Minimum optical phonon frequency, maximum zone-centre phonon frequency without LO shift and density of crystals of space group Imm2 from calculation

The table below collects the calculated minimum optical phonon frequency, maximum zone-centre phonon frequency without LO shift and density of 21 crystals of space group Imm2, obtained with MACE-MPA-0+D3(BJ) in MACE. Mean atomic masses are taken from the formula rather than from the calculations.

```
crystal     min. optical phonon at Γ (cm⁻¹)  mean atomic mass (u)  max. phonon at Γ, no LO shift (cm⁻¹)  density (g/cm³)
KNO2                                  98.21                    21                                1301.4              1.9
CaSc2TiO6                             79.97                    27                                 681.4              3.7
Si2SnCO8                              71.59                    26                                2388.0              4.2
Al2GaSbAs2                            72.82                    66                                 339.8              4.5
In2BP3                                59.25                    56                                 563.5              4.6
Al2InSbAs2                            60.12                    73                                 344.7              4.7
BaSc2TiO6                            112.62                    37                                 713.0              4.8
YScAl2O6                             -78.05                    28                                 763.6              4.8
LaSc3Se6                             -45.51                    75                                 249.0              4.9
BaCaTi2O6                            -79.53                    37                                 788.4              5.0
Be4CdTe4S                             55.54                    69                                 535.3              5.1
AlGa2N3                              160.05                    35                                 703.2              5.2
BaSrZr2O6                            -34.52                    50                                 759.0              5.7
YScGaN3                             -157.82                    41                                 567.7              5.8
Zn2CdSnO4                           -108.15                    53                                 525.6              5.8
ZnCdSn2O4                            -35.90                    60                                 529.7              5.9
LuYAl2O6                              73.74                    41                                 773.3              6.9
Al2SnPbO6                            -86.35                    48                                 746.6              7.2
BeHg4Te5                              13.75                   145                                 462.4              7.5
Ga2BiN3                               84.50                    65                                 577.1              7.8
ScPb2BiO6                           -107.92                    76                                 714.7              8.6
```

Between LaSc3Se6 and Si2SnCO8 lies the full spread in maximum zone-centre phonon frequency without LO shift, from 249.0 cm⁻¹ to 2388.0 cm⁻¹. A higher maximum zone-centre phonon frequency without LO shift is, for the most part, accompanied by a lower mean atomic mass. An exception appears with ScPb2BiO6 and Zn2CdSnO4. Although ScPb2BiO6 has the higher maximum zone-centre phonon frequency without LO shift (714.7 cm⁻¹ against 525.6 cm⁻¹), its mean atomic mass of 76 u is higher than the 53 u of Zn2CdSnO4. Among the 4 crystals that contain tin, the mean maximum zone-centre phonon frequency without LO shift is 1047.5 cm⁻¹, compared with 637.5 cm⁻¹ for the remaining ones. Imaginary phonon frequencies appear in the table with a negative sign. Their presence implies that the structure is not stable in this form.